**Films that contain manganese: calculated net spin moment per atom and work function**

This table lists 7 films that contain manganese together with their net spin moment per atom and work function, each computed with RPBE as implemented in VASP. All structures had been optimised with PBEsol before the present calculations.

| crystal | crystal structure | film | net moment per atom (μB) | work function (eV) |
|---|---|---|---|---|
| NbMnP(010) | Pnma | 7.1 Å | 0.4 | 4.18 |
| MnP(100) | Pnma | 5.1 Å | 1.1 | 4.71 |
| Mn2FeCuPd2Si2(110) | – | 8 Å, Cu at the surface | 1.1 | 4.45 |
| Mn2RuGe(100) | Ama2 | 4.1 Å | 1.4 | 4.40 |
| MnSe(001) | rock salt | 13.1 Å | 2.2 | 3.85 |
| MnFePdSi(110) | – | 8 Å, Fe at the surface | 1.2 | 4.46 |
| MnFe2Co(110) | P4mm | 7.9 Å | 2.1 | 4.61 |

Of the crystals considered, MnP(100) has the largest work function, at 4.71 eV, whereas MnSe(001) has the smallest, at 3.85 eV. Within this set, the net spin moment per atom shows no evident dependence on the work function.